In this example we computed the maximum zone-centre phonon frequency without LO shift, Fermi velocity and density of states near the Fermi level of 10 crystals of space group P4/mmm that contain selenium. Every calculation used PBEsol and was run in VASP.

```json
[
  {"crystal": "CdSnSe2", "max. phonon at Γ, no LO shift (cm⁻¹)": 129, "mean Fermi velocity (×10⁵ m/s)": 7.41, "DOS within 0.2 eV of the Fermi level (states/eV per atom)": 0.19},
  {"crystal": "LiAuSe", "max. phonon at Γ, no LO shift (cm⁻¹)": 303, "mean Fermi velocity (×10⁵ m/s)": 6.50, "DOS within 0.2 eV of the Fermi level (states/eV per atom)": 0.31},
  {"crystal": "Hg2SeS", "max. phonon at Γ, no LO shift (cm⁻¹)": 193, "mean Fermi velocity (×10⁵ m/s)": 6.01, "DOS within 0.2 eV of the Fermi level (states/eV per atom)": 0.47},
  {"crystal": "ZnPbSeS", "max. phonon at Γ, no LO shift (cm⁻¹)": 185, "mean Fermi velocity (×10⁵ m/s)": 7.21, "DOS within 0.2 eV of the Fermi level (states/eV per atom)": 0.22},
  {"crystal": "CdPbSeS", "max. phonon at Γ, no LO shift (cm⁻¹)": 142, "mean Fermi velocity (×10⁵ m/s)": 6.72, "DOS within 0.2 eV of the Fermi level (states/eV per atom)": 0.15},
  {"crystal": "MgCdTeSe", "max. phonon at Γ, no LO shift (cm⁻¹)": 206, "mean Fermi velocity (×10⁵ m/s)": 5.55, "DOS within 0.2 eV of the Fermi level (states/eV per atom)": 0.16},
  {"crystal": "ZnSnSe2", "max. phonon at Γ, no LO shift (cm⁻¹)": 145, "mean Fermi velocity (×10⁵ m/s)": 8.37, "DOS within 0.2 eV of the Fermi level (states/eV per atom)": 0.22},
  {"crystal": "HgSnSe2", "max. phonon at Γ, no LO shift (cm⁻¹)": 133, "mean Fermi velocity (×10⁵ m/s)": 8.35, "DOS within 0.2 eV of the Fermi level (states/eV per atom)": 0.25},
  {"crystal": "LiAgSe", "max. phonon at Γ, no LO shift (cm⁻¹)": 282, "mean Fermi velocity (×10⁵ m/s)": 4.97, "DOS within 0.2 eV of the Fermi level (states/eV per atom)": 0.18},
  {"crystal": "HgPbSe2", "max. phonon at Γ, no LO shift (cm⁻¹)": 127, "mean Fermi velocity (×10⁵ m/s)": 6.72, "DOS within 0.2 eV of the Fermi level (states/eV per atom)": 0.27}
]
```

Of all the crystals, LiAuSe had the highest maximum zone-centre phonon frequency without LO shift (303 cm⁻¹), while HgPbSe2 had the lowest (127 cm⁻¹). As a rule, a higher Fermi velocity went along with a lower maximum zone-centre phonon frequency without LO shift in this table. The rule was a tendency, and it had exceptions. The trend breaks for ZnSnSe2 and HgPbSe2. Although the Fermi velocity of ZnSnSe2 is higher (8.37 ×10⁵ m/s, compared with 6.72 ×10⁵ m/s for HgPbSe2), the maximum zone-centre phonon frequency without LO shift of ZnSnSe2 is higher (145 cm⁻¹, compared with 127 cm⁻¹). The 3 crystals that contain tin had a mean maximum zone-centre phonon frequency without LO shift of 136 cm⁻¹. For the other crystals the mean was 205 cm⁻¹. We then looked at a series in which one element moved down its group while the rest stayed the same: ZnSnSe2 145 cm⁻¹, CdSnSe2 129 cm⁻¹, HgSnSe2 133 cm⁻¹. Here the maximum zone-centre phonon frequency without LO shift went up at some steps and down at others.